A table of density and mean nearest-neighbour distance for crystals that contain selenium

The table below collects the density and mean nearest-neighbour distance for 7 crystals that contain selenium, computed with rev-vdW-DF2 in CP2K. One column doesn't come from the calculations at all. The mean atomic mass follows directly from each formula.

| crystal | structure | density (g/cm³) | mean atomic mass (u) | mean nearest-neighbour distance (Å) |
|---|---|---|---|---|
| CdHg4Se5 | I-4m2 | 7.13 | 131.0 | 2.70 |
| NbMo3Te6Se2 | Cm | 6.99 | 108.7 | 2.68 |
| W3SnSe8 | Pmm2 | 7.93 | 108.5 | 2.58 |
| TaGaSe4 | P2/m | 6.60 | 94.4 | 2.57 |
| HgSe4S | Pmn2_1 | 4.68 | 91.4 | 2.41 |
| LiZnPTe3Se | P1 | 4.52 | 80.7 | 2.46 |
| SiSeS | Ima2 | 2.90 | 46.4 | 2.21 |

Most of the time, the crystal with the larger mean nearest-neighbour distance is also the one with the higher mean atomic mass. Take LiZnPTe3Se and HgSe4S, though. The mean nearest-neighbour distance of LiZnPTe3Se is larger, 2.46 Å to 2.41 Å, but its mean atomic mass, at 80.7 u, is lower than the 91.4 u of HgSe4S. If we look down the mean nearest-neighbour distance column, CdHg4Se5 has the largest mean nearest-neighbour distance, 2.70 Å, while SiSeS has the smallest mean nearest-neighbour distance, 2.21 Å.